## The mean nearest-neighbour distance and density of crystals of two elements

For 13 crystals of two elements, the mean nearest-neighbour distance and density were calculated with LDA+U, using the unnamed code. The results are collected in the table that follows. The column for mean atomic mass stands apart from the others, since it is obtained from the formula alone.

```
crystal             mean nearest-neighbour distance (Å)  mean atomic mass (u)  density (g/cm³)
Li2O (Pn-3m)                                     1.7631                    10              1.5
MgO (rock salt)                                  2.0796                    20              3.7
Al4O5 (Cmcm)                                     1.8075                    21              3.5
TiO2 (P4_2/mnm)                                  1.9402                    27              4.3
TiS2 (P4_2/mnm)                                  2.3608                    37              3.3
NiO (R-3m)                                       2.0566                    37              7.1
Cu2O (Pn-3m)                                     1.8258                    48              6.3
CdO (rock salt)                                  2.3169                    64              8.6
TiSe2 (P4_2/mnm)                                 2.4803                    69              5.2
YGa3 (Cu3Au type)                                2.9425                    75              6.9
Ag2O (Pn-3m)                                     2.0078                    77              7.7
LaGa3 (Cu3Au type)                               3.0784                    87              7.0
NdGa3 (Cu3Au type)                               3.0029                    88              7.7
```

Crystals with a higher density tend, on the whole, to have a higher mean atomic mass as well. One departure from the rule concerns CdO and LaGa3. Although CdO has the higher density (8.6 g/cm³, compared with 7.0 g/cm³), its mean atomic mass of 64 u is lower than the 87 u of LaGa3.

The lower density of LaGa3 compared with CdO follows entirely from the space its atoms occupy: 20.628 Å³ per atom, against 12.438 Å³. This outweighs their greater mass. The spread in density is bounded by Li2O, at 1.5 g/cm³, and CdO, at 8.6 g/cm³. Averaged over the 3 crystals that contain gallium, the density is 7.2 g/cm³. For the remainder, the average is 5.1 g/cm³.